### Films with (010) faces that contain germanium: work function and density of states near the Fermi level

The table lists the work function and density of states near the Fermi level of 16 films with (010) faces that contain germanium, all calculated with r2SCAN in the unnamed code. The geometries were taken from an earlier relaxation with PBEsol, a method different from the one used here.

```
crystal	crystal structure	film	work function (eV)	DOS within 0.2 eV of the Fermi level (states/eV per atom)
Co4SiGe3(010)	Cm	7.3 Å	4.833	0.74
NbW2SiGe5(010)	Cm	9.3 Å	4.261	0.64
LaPt2SiGe(010)	Pmm2	6.5 Å	4.031	0.59
Ni4SiGe(010)	Pmn2_1	10.0 Å	4.684	0.59
NiPtSiGe(010)	P2_1/m	5.3 Å	4.801	0.52
W2MoSi5Ge(010)	Cm	4.5 Å	4.530	0.48
W3Si4Ge2(010)	C2/m	4.6 Å	4.604	0.48
Ti2SiGe(010)	P2_1/m	9.1 Å	3.967	0.46
Zr2SiGe(010)	Pmn2_1	14.0 Å	2.579	0.45
CoNiSiGe(010)	P2_1/m	9.7 Å	4.657	0.41
NiPdGe2(010)	Pmc2_1	18.0 Å	4.294	0.40
NiPtGe2(010)	P2_1/c	11.9 Å	4.794	0.33
Si4Ge3SnC2(010)	Cm	5.5 Å	5.001	0.33
PdPtGe2(010)	Pmn2_1	11.4 Å	4.736	0.30
Si3GeC(010)	Cm	5.3 Å	4.856	0.21
Sr2LiGe3(010)	Pnnm	17.6 Å	2.435	0.18
```

At 5.001 eV, the work function of Si4Ge3SnC2(010) is the largest in the table. At the other end stands Sr2LiGe3(010), whose work function of 2.435 eV is the smallest. Knowing the density of states near the Fermi level of one of these crystals tells us little about its work function.